The table lists lattice parameter a and Young's modulus for 9 crystals of space group Im-3m, calculated with r2SCAN in the unnamed plane-wave code.

| crystal | a (Å) | Young's modulus (GPa) |
|---|---|---|
| Li4MgHg3 | 6.5883 | 44.10 |
| La4Mg3Zn | 7.8339 | 55.49 |
| Y4In3Cu | 7.4057 | 82.69 |
| Th4As3P | 7.2582 | 98.66 |
| Th4AsP3 | 7.1653 | 103.74 |
| Sc4Al3Ru | 6.6557 | 154.08 |
| Sc4AlRu3 | 6.4730 | 159.05 |
| Al4RhRu3 | 5.9603 | 298.78 |
| Al4Rh3Ru | 5.9504 | 319.96 |

The Young's modulus is highest for Al4Rh3Ru (319.96 GPa) and lowest for Li4MgHg3 (44.10 GPa). In most cases a crystal with a larger lattice parameter a has a lower Young's modulus. The trend does not hold for Th4As3P and Li4MgHg3. Th4As3P has the larger lattice parameter a, 7.2582 Å against 6.5883 Å, but its Young's modulus is higher, 98.66 GPa against 44.10 GPa. For the 4 crystals that contain ruthenium, the Young's modulus averages 232.97 GPa. The remaining crystals average 76.94 GPa.